**Exercise: mean nearest-neighbour distance and effective hole mass for crystals that contain silicon**

The table holds calculated mean nearest-neighbour distance and effective hole mass for 8 crystals that contain silicon. The method was r2SCAN+rVV10, and the program was VASP. The mean atomic mass is not a calculated result. It follows from the formula.

\begin{tabular}{lrrrr}
\hline
crystal & structure & mean nearest-neighbour distance (Å) & hole mass (mₑ) & mean atomic mass (u) \\
\hline
Si2SnO6 & C2 & 1.6533 & 2.86 & 30 \\
Al2Si2TeS & P2/m & 2.3858 & 0.43 & 45 \\
SnSiO4 & Cmmm & 1.8305 & 1.35 & 35 \\
Si3SnO6 & R-3 & 1.8338 & 0.45 & 30 \\
Si7Sn & I-42m & 2.3783 & 0.20 & 39 \\
Si11Sn & C2 & 2.3653 & 0.21 & 36 \\
Si3N4 & P6\_3/m & 1.7300 & 1.00 & 20 \\
Si11C & C2 & 2.1650 & 0.25 & 27 \\
\hline
\end{tabular}

Of all the crystals, Al2Si2TeS has the largest mean nearest-neighbour distance. It is 2.3858 Å. At the other end stands Si2SnO6, with 1.6533 Å. The mean nearest-neighbour distance and the effective hole mass mostly move in opposite ways. A crystal with a larger mean nearest-neighbour distance usually has a smaller effective hole mass. Compare Al2Si2TeS and Si11Sn. The mean nearest-neighbour distance is larger for Al2Si2TeS, 2.3858 Å against 2.3653 Å. Still, the effective hole mass of Al2Si2TeS is larger, 0.43 mₑ against 0.21 mₑ.